The effective hole mass, band gap and volume per atom of 11 crystals of space group I-4m2 were calculated with r2SCAN, using GPAW, and are collected in the table.

| crystal | hole mass (mₑ) | band gap (eV) | volume per atom (Å³) |
|---|---|---|---|
| Lu2TaNbO8 | 1.53 | 4.8 | 14.025 |
| YNbSi2O8 | 2.48 | 3.1 | 11.073 |
| AlGa2AsP2 | 0.25 | 1.8 | 21.317 |
| AlIn2P3 | 0.24 | 1.8 | 23.817 |
| Al2GaAs2P | 0.25 | 1.8 | 22.111 |
| Al2GaSbAs2 | 0.19 | 1.4 | 24.989 |
| AlGa2SbP2 | 0.20 | 0.9 | 23.047 |
| SiGe2 | 0.13 | 0.7 | 21.924 |
| Y2H2C | 0.46 | 0.6 | 21.591 |
| NaAgPdH4 | 0.86 | 0.4 | 11.349 |
| Ga2CuAsS2 | 0.24 | 0.4 | 20.157 |

Among the entries, the largest volume per atom belongs to Al2GaSbAs2, at 24.989 Å³, and the smallest to YNbSi2O8, at 11.073 Å³. A larger volume per atom generally goes with a smaller effective hole mass in this set.

AlIn2P3 and SiGe2 run counter to this trend. The volume per atom is 23.817 Å³ for AlIn2P3 and 21.924 Å³ for SiGe2, whereas the effective hole mass is 0.24 mₑ and 0.13 mₑ, so that the effective hole mass of AlIn2P3 is larger despite its larger volume per atom. A similar departure occurs for Al2GaAs2P and Ga2CuAsS2. Although Al2GaAs2P has the larger volume per atom (22.111 Å³, compared with 20.157 Å³ for Ga2CuAsS2), the effective hole mass of Al2GaAs2P is larger, at 0.25 mₑ against 0.24 mₑ. Averaged over the 5 crystals that contain aluminium, the volume per atom is 23.056 Å³. For the remaining crystals, the mean is 16.686 Å³.